**Calculated lattice parameter c and mean nearest-neighbour distance of crystals with the rutile structure**

Calculations with PBEsol, performed in VASP 6.6.1, provide the lattice parameter c and mean nearest-neighbour distance of the 14 crystals with the rutile structure gathered in the following table.

```
crystal  c (Å)  mean nearest-neighbour distance (Å)
MgH2     3.005                                1.925
MnF2     3.275                                2.080
TiH2     3.145                                1.791
SiSe2    3.607                                2.420
RuS2     3.633                                2.301
CaSi2    5.896                                2.373
Zr2N     3.276                                2.250
RuPb2    3.375                                2.659
W2N      2.842                                2.016
RuSe2    3.825                                2.425
EuH2     3.896                                2.272
CdF2     3.516                                2.223
HfSe2    3.775                                2.604
MgBr2    3.920                                2.635
```

Crystals with a larger lattice parameter c tend to have a larger mean nearest-neighbour distance as well. Not every pair follows this pattern. Although EuH2 has a larger lattice parameter c than RuPb2, 3.896 Å versus 3.375 Å, its mean nearest-neighbour distance of 2.272 Å is smaller than that of RuPb2, which is 2.659 Å. Another exception is found in CaSi2 and HfSe2. Here CaSi2 has the larger lattice parameter c, 5.896 Å against 3.775 Å for HfSe2, while its mean nearest-neighbour distance of 2.373 Å is smaller than that of HfSe2, which is 2.604 Å.